### Comparison of density and longitudinal speed of sound across crystals of space group Cm that contain carbon

The values of density and longitudinal speed of sound shown here for 8 crystals of space group Cm that contain carbon come from MACE-MPA-0 calculations carried out in MACE. Unlike the other columns, the mean atomic mass comes straight from the formula rather than from the calculations.

| crystal | density (g/cm³) | longitudinal speed of sound (km/s) | mean atomic mass (u) |
|---|---|---|---|
| Si10GeC | 2.680 | 7.10 | 30 |
| Si5GeSnC3 | 4.153 | 6.48 | 37 |
| Si7Ge3SnC5 | 4.156 | 6.41 | 37 |
| Zr4Hf2C3N3 | 8.938 | 7.57 | 67 |
| Ta3Nb2C5 | 11.176 | 6.18 | 79 |
| Hf2Ta3C5 | 12.966 | 4.84 | 96 |
| Ta3W3C5 | 14.998 | 5.52 | 105 |
| Ta5NbC3 | 13.679 | 5.65 | 115 |

A higher longitudinal speed of sound tends to go with a lower density, although not in every case. Comparing Zr4Hf2C3N3 and Si5GeSnC3 shows an exception. The longitudinal speed of sound is higher for Zr4Hf2C3N3 (7.57 km/s) than for Si5GeSnC3 (6.48 km/s). The density, however, is higher for Zr4Hf2C3N3 (8.938 g/cm³) than for Si5GeSnC3 (4.153 g/cm³).

Zr4Hf2C3N3 has the highest longitudinal speed of sound in the table, at 7.57 km/s, while Hf2Ta3C5 has the lowest longitudinal speed of sound, at 4.84 km/s. Of the crystals in the table, 4 contain tantalum. Their mean longitudinal speed of sound is 5.55 km/s, while that of the others is 6.89 km/s.